For 10 sheets that contain iodine, I give the interlayer binding energy, mean nearest-neighbour distance and layer spacing below. These are calculated values, obtained with PBE+D3(BJ) as implemented in VASP 6.6.1.

| crystal | form | binding energy of the two layers (J/m²) | mean nearest-neighbour distance (Å) | layer spacing (Å) |
|---|---|---|---|---|
| PbI2 | parallel, I over I | 0.12 | 3.24 | 7.8799 |
| Al2GePbI2 | parallel, I over I | 0.19 | 2.83 | 12.6639 |
| Cd2AsI | turned 180°, I over As | 0.19 | 2.69 | 7.9002 |
| MgI2 | parallel, I over a deeper I | 0.21 | 2.91 | 6.8491 |
| CdI2 | turned 180°, I over a deeper I | 0.21 | 3.00 | 6.8650 |
| LaLuGeI2 | turned 180°, I over Lu | 0.25 | 3.03 | 10.5622 |
| NiICl | parallel, Cl over Cl | 0.28 | 2.53 | 6.0427 |
| CuI | turned 180°, I over a hollow | 0.32 | 2.59 | 7.0815 |
| Hf2IBrN2 | turned 180°, I over N | 0.33 | 2.41 | 10.0732 |
| NbIN | turned 180°, I over N | 0.49 | 2.35 | 11.7517 |

Of all entries, NbIN shows the highest interlayer binding energy, 0.49 J/m². At the other end is PbI2, with 0.12 J/m². I see a tendency for a higher interlayer binding energy to go with a smaller mean nearest-neighbour distance. It is not without exceptions. LaLuGeI2 and Cd2AsI do not fit the tendency. With 0.25 J/m² against 0.19 J/m², LaLuGeI2 has the higher interlayer binding energy, while its mean nearest-neighbour distance of 3.03 Å is larger than the 2.69 Å of Cd2AsI.